### Surface energy and mean nearest-neighbour distance of films with (11-20) faces: calculated values

For 21 films with (11-20) faces, the surface energy and mean nearest-neighbour distance were computed at the PET-MAD-S 1.6 level with UPET 0.3.1. The values are given in the table.

```
crystal	crystal structure	film	surface energy (J/m²)	mean nearest-neighbour distance (Å)
SnPbTeS(11-20)	R3m	8.8 Å	0.18	2.74
BaSi2(11-20)	P6/mmm	4.1 Å	0.56	2.71
AlGa2In2Sb5(11-20)	R3m	6.8 Å	0.54	2.70
GaInBiSb(11-20)	R3m	4.5 Å	0.34	2.70
Li2MgGe2Sn(11-20)	R3m	9.0 Å	0.67	2.68
Cd3Te2Se(11-20)	P3m1	4.6 Å	0.24	2.68
AlGa2Sb3(11-20)	P3m1	6.6 Å	0.62	2.64
GaAuTe2(11-20)	P3m1	8.8 Å	0.10	2.63
TaGe2(11-20)	P6_222	9.1 Å	1.55	2.62
In2AsP(11-20)	R3m	10.6 Å	0.64	2.56
Al2Ga3SbAs4(11-20)	R3m	4.1 Å	0.55	2.43
TiP(11-20)	P6_3/mmc	3.5 Å	1.35	2.39
Zn2SeS(11-20)	P3m1	7.8 Å	0.41	2.32
In2CS(11-20)	R3m	7.6 Å	0.89	2.24
GaInBAs3(11-20)	P3m1	3.9 Å	0.32	2.23
ZrTiN2(11-20)	P-6m2	9.1 Å	2.57	2.10
TiWCN(11-20)	P3m1	7.2 Å	3.41	2.08
Sc3AlN4(11-20)	R-3m	4.7 Å	3.25	2.07
ZnAlInO4(11-20)	R3m	8.2 Å	1.31	1.90
WSiC2(11-20)	P6_3mc	7.7 Å	2.29	1.88
CoPtO2(11-20)	R-3m	5.6 Å	2.15	1.88
```

In general, a higher surface energy went together with a smaller mean nearest-neighbour distance, although not in every case. The comparison of Li2MgGe2Sn(11-20) with GaInBAs3(11-20) ran counter to this: a surface energy of 0.67 J/m² against 0.32 J/m² came with a mean nearest-neighbour distance of 2.68 Å against 2.23 Å, so the mean nearest-neighbour distance of Li2MgGe2Sn(11-20) was larger. BaSi2(11-20) and GaAuTe2(11-20) also departed from the trend. Although the surface energy of BaSi2(11-20) (0.56 J/m²) was higher than that of GaAuTe2(11-20) (0.10 J/m²), the mean nearest-neighbour distance of BaSi2(11-20) was larger, at 2.71 Å compared with 2.63 Å.